For 14 elemental crystals we computed the density and volume per atom with BLYP+D3(BJ) in VASP, and the results are collected in the table.

| crystal | structure | density (g/cm³) | volume per atom (Å³) |
|---|---|---|---|
| C | C2/m | 2.3 | 8.6 |
| Ni | fcc | 9.3 | 10.5 |
| Hf | bcc | 14.1 | 21.0 |
| I | Cmce | 5.3 | 39.4 |
| Cu | P6_3/mmc | 9.4 | 11.2 |
| Ge | I4_1/amd | 6.3 | 19.2 |
| Ge | P6_3/mmc | 5.1 | 23.6 |
| Nb | fcc | 8.7 | 17.7 |
| Cu | fcc | 9.5 | 11.2 |
| Zr | hcp | 6.9 | 21.8 |
| C | Fmmm | 2.3 | 8.7 |
| Si | I4_1/amd | 3.1 | 15.0 |
| I | Fmmm | 5.6 | 37.6 |
| Ga | I4/mmm | 6.2 | 18.6 |

In the volume per atom column the two ends are I (Cmce) and C (C2/m): I (Cmce) has the largest volume per atom with 39.4 Å³, and C (C2/m) the smallest volume per atom with 8.6 Å³. Taken side by side, the volume per atom and the density of these crystals scatter without a clear pattern. The density follows from two numbers: the mean atomic mass and the volume per atom. Dividing the first, in u, by the second, in Å³, and multiplying by 1.6605 gives the density in g/cm³.